### Lattice parameter a and density of crystals of space group R3m that contain nitrogen

For this report, 7 crystals of space group R3m that contain nitrogen were studied. Their lattice parameter a and density, as calculated with PBE+D4 in CP2K, are shown in the table.

<table>
<tr><th>crystal</th><th>a (Å)</th><th>density (g/cm³)</th></tr>
<tr><td>Hg2BrN</td><td>3.9176</td><td>8.413</td></tr>
<tr><td>GaIn6As5N2</td><td>4.0560</td><td>5.738</td></tr>
<tr><td>CdSiN2</td><td>3.1423</td><td>5.700</td></tr>
<tr><td>AlGaSbN</td><td>3.1494</td><td>5.348</td></tr>
<tr><td>ZnSiN2</td><td>3.0626</td><td>4.777</td></tr>
<tr><td>Al2B2AsN3</td><td>2.7552</td><td>3.917</td></tr>
<tr><td>MgSiN2</td><td>3.0911</td><td>3.045</td></tr>
</table>

There is a general tendency for the density and the lattice parameter a to rise together, so a higher density usually comes with a larger lattice parameter a. Hg2BrN departs from this tendency: its density is higher than that of GaIn6As5N2 (8.413 g/cm³ against 5.738 g/cm³), yet its lattice parameter a is smaller (3.9176 Å against 4.0560 Å). Although the density of GaIn6As5N2 (5.738 g/cm³) is almost equal to that of CdSiN2 (5.700 g/cm³), the lattice parameter a differs clearly: 4.0560 Å against 3.1423 Å. Looking at the density, the two ends of the range are Hg2BrN with 8.413 g/cm³ and MgSiN2 with 3.045 g/cm³.